# Films with (11-20) faces: calculated ionisation energy, minimum direct gap and electron affinity

This memo covers 8 films with (11-20) faces. Their ionisation energy, minimum direct gap and electron affinity come from vdW-DF-cx calculations run in SIESTA 5.4.2 and are given in the table that follows. Structural relaxation was done separately, with PBEsol, ahead of the calculations reported here.

| crystal | crystal structure | film | ionisation energy (eV) | minimum direct gap (eV) | electron affinity (eV) |
|---|---|---|---|---|---|
| Mg3P2(11-20) | P-3m1 | 10.3 Å | 4.247 | 0.9 | 3.32 |
| AlAuTe2(11-20) | R3m | 4.5 Å | 5.330 | 2.0 | 3.34 |
| AlGa4P5(11-20) | R3m | 3.8 Å | 5.514 | 2.1 | 3.62 |
| LiNbO3(11-20) | R3c | 10.3 Å | 6.889 | 3.0 | 3.85 |
| B2PN(11-20) | R3m | 5.8 Å | 5.398 | 1.2 | 4.25 |
| InAgO2(11-20) | R-3m | 4.9 Å | 5.117 | 0.7 | 4.42 |
| Al3As2P(11-20) | P3m1 | 9.9 Å | 5.348 | 1.0 | 4.53 |
| InN(11-20) | wurtzite | 5.3 Å | 5.142 | 0.4 | 4.71 |

The minimum direct gap spans a range from 0.4 eV for InN(11-20) up to 3.0 eV for LiNbO3(11-20). In most rows, a larger minimum direct gap is paired with a higher ionisation energy. Treat this as a tendency, not a rule. A counterexample: Mg3P2(11-20) (minimum direct gap 0.9 eV, ionisation energy 4.247 eV) and InN(11-20) (minimum direct gap 0.4 eV, ionisation energy 5.142 eV). The minimum direct gap of Mg3P2(11-20) is larger, yet its ionisation energy is lower.